Results for crystals that contain potassium: minimum direct gap, effective electron mass and volume per atom

Calculated minimum direct gap, effective electron mass and volume per atom for 8 crystals that contain potassium are tabulated here. Method: PBE, program: VASP.

<table>
<tr><th>crystal</th><th>structure</th><th>minimum direct gap (eV)</th><th>electron mass (mₑ)</th><th>volume per atom (Å³)</th></tr>
<tr><td>KAgN2O4</td><td>Cm</td><td>2.12</td><td>3.81</td><td>19.023</td></tr>
<tr><td>KSbN2O8</td><td>R-3</td><td>2.28</td><td>0.84</td><td>12.366</td></tr>
<tr><td>K2CaC2O6</td><td>R-3m</td><td>4.35</td><td>0.67</td><td>14.448</td></tr>
<tr><td>K2AgSbS4</td><td>Fddd</td><td>1.74</td><td>0.40</td><td>30.319</td></tr>
<tr><td>KCa4AsO3</td><td>P-6m2</td><td>1.61</td><td>0.38</td><td>24.516</td></tr>
<tr><td>K2NbSbO6</td><td>Fm-3m</td><td>2.04</td><td>0.34</td><td>12.989</td></tr>
<tr><td>K2SnPbICl5</td><td>Pmmm</td><td>1.09</td><td>0.26</td><td>38.730</td></tr>
<tr><td>K2SnPbI6</td><td>P4/mmm</td><td>0.82</td><td>0.14</td><td>50.571</td></tr>
</table>

As a rule, though not without exceptions, a crystal with a larger volume per atom has a smaller minimum direct gap. KAgN2O4 and K2NbSbO6 run against this: KAgN2O4 has the larger volume per atom (19.023 Å³ against 12.989 Å³), yet its minimum direct gap is larger, 2.12 eV against 2.04 eV.